### Table: band gap, effective hole mass and mean nearest-neighbour distance for crystals that contain aluminium

In this table you will find 16 crystals that contain aluminium. I computed their band gap, effective hole mass and mean nearest-neighbour distance with LDA, running CP2K.

| crystal | structure | band gap (eV) | hole mass (mₑ) | mean nearest-neighbour distance (Å) |
|---|---|---|---|---|
| Al3InO6 | R3 | 3.73 | 2.253 | 1.8827 |
| YAlN2 | P3m1 | 1.94 | 1.855 | 1.9614 |
| Al2SnPbO6 | R3 | 1.20 | 1.697 | 1.9506 |
| MgAl2Se2S2 | R-3m | 2.13 | 1.053 | 2.2917 |
| Al2GaBN4 | Pmm2 | 2.68 | 0.728 | 1.7893 |
| AlBN2 | Pca2_1 | 4.49 | 0.673 | 1.6508 |
| AlGaS3 | R3c | 1.59 | 0.583 | 2.3555 |
| Al3As2P | Imm2 | 1.42 | 0.274 | 2.3821 |
| AlGa2P3 | P3m1 | 1.44 | 0.235 | 2.3412 |
| Al4SbAs3 | Cm | 1.09 | 0.234 | 2.4586 |
| AlGa3P4 | R3m | 1.43 | 0.226 | 2.3405 |
| AlGaInP3 | Imm2 | 1.40 | 0.225 | 2.3804 |
| Al2GaBAs4 | Cm | 0.31 | 0.214 | 2.2557 |
| Al4AsP3 | Pm | 0.38 | 0.209 | 2.3218 |
| Al4BiSb3 | Pmm2 | 1.00 | 0.154 | 2.6498 |
| AlGaInAs3 | Cm | 0.54 | 0.097 | 2.4603 |

Where the effective hole mass is larger, the mean nearest-neighbour distance is mostly smaller. I would point to AlGaS3 and Al2GaBAs4 as a case that goes against this. Although AlGaS3 has the larger effective hole mass (0.583 mₑ, compared with 0.214 mₑ), its mean nearest-neighbour distance (2.3555 Å) is larger than that of Al2GaBAs4 (2.2557 Å). At one end of the range in mean nearest-neighbour distance stands Al4BiSb3 with 2.6498 Å, at the other AlBN2 with 1.6508 Å.